The table below lists the formation energy and mean nearest-neighbour distance of 11 crystals that contain calcium. All values were calculated with SevenNet-l3i5 in SevenNet.

```
crystal           structure  formation energy (eV/atom)  mean nearest-neighbour distance (Å)
Ca3AsPO8                R3m                     -2.5396                                1.787
Ca4TeCI2               C2/m                     -1.0908                                2.794
CaC2                 I4/mmm                     -0.0677                                1.698
CaPdH3     cubic perovskite                     -0.5076                                2.018
CaHf2SnO6              Amm2                     -2.9023                                2.076
Ca2ZnGe                Fmmm                     -0.4534                                2.936
Ca2InGe                Fmmm                     -0.5230                                3.101
CaF2                   Pnma                     -3.9219                                2.334
CaSn2PbO6              Pmm2                     -1.7315                                2.140
Ca3As2O8               R-3m                     -2.2348                                1.849
CaNb2PbO6              P4mm                     -2.3039                                2.180
```

We find no clear connection between formation energy and mean nearest-neighbour distance among these crystals. Among these crystals, the formation energy is highest for CaC2 and lowest for CaF2, with values of -0.0677 eV/atom and -3.9219 eV/atom respectively. It is useful to divide the table into two groups. For the 5 crystals that contain oxygen, the mean formation energy is -2.3424 eV/atom. For the other crystals it is -1.0941 eV/atom.